### Distance to the site's neighbours and change in volume per atom of point defects in crystals that contain copper

This table lists distance to the site's neighbours and change in volume per atom for 9 point defects in crystals that contain copper, all calculated with WC in SIESTA 5.4.2.

| crystal | crystal structure | defect | mean distance to neighbours (Å) | change in volume (%) |
|---|---|---|---|---|
| Cu2PbO2 | C2/c | 12.5% Zn | 1.8744 | 0.59 |
| Cu2O | Pn-3m | F-doped, cell of 24 atoms | 1.9782 | 2.62 |
| Ba2CuSeO2 | P4/mmm | Cl-doped, cell of 24 atoms | 2.2148 | 3.53 |
| Co3Ni2Cu | P-3m1 | 16.7% Fe | 2.4777 | 0.61 |
| ZnCu2GeS4 | I-42m | 12.5% Cl | 2.5203 | 3.51 |
| ZnCu2GeSe2S2 | Pmn2_1 | 25% I | 2.7432 | 7.46 |
| InCuTe2 | I-42d | 12.5% Bi | 2.7448 | 0.78 |
| Cu3Sn | P6_3/mmc | 25% Pb | 2.7912 | 2.04 |
| GaInCu2Se4 | I-4 | Pb-doped, cell of 32 atoms | 2.8081 | 2.65 |

The range of distance to the site's neighbours runs from 1.8744 Å for Cu2PbO2 with 12.5% Zn up to 2.8081 Å for Pb-doped GaInCu2Se4. If you try to line up change in volume per atom against distance to the site's neighbours here, no pattern really shows up.

With change in volume per atom at 2.62 % and 2.65 %, F-doped Cu2O and Pb-doped GaInCu2Se4 are practically twins there, but not in distance to the site's neighbours, where they have 1.9782 Å and 2.8081 Å. Averaged over the 3 crystals that contain oxygen, distance to the site's neighbours comes to 2.0225 Å. For all the others it's 2.6809 Å.